**Data set on crystals of space group Cm: effective electron mass, minimum direct gap and volume per atom**

This section reports the effective electron mass, minimum direct gap and volume per atom of 7 crystals of space group Cm. The values were calculated with GPAW, using r2SCAN.

```
crystal	electron mass (mₑ)	minimum direct gap (eV)	volume per atom (Å³)
AlGa3In2As6	0.1	0.72	24.7
ZnHgS2	0.1	0.93	22.6
YScIn2N4	0.2	1.72	12.8
AlGaIn2As4	0.1	0.71	25.5
Mg4TeSeS2	0.3	2.61	26.1
Al3In2SbAs4	0.1	0.78	26.1
ScAlIn2N4	0.2	1.83	13.9
```

For the crystals listed here, the minimum direct gap and the volume per atom appear to be unrelated. For the subset of 3 crystals that contain arsenic, the average volume per atom amounts to 25.4 Å³, whereas the other crystals average 18.9 Å³.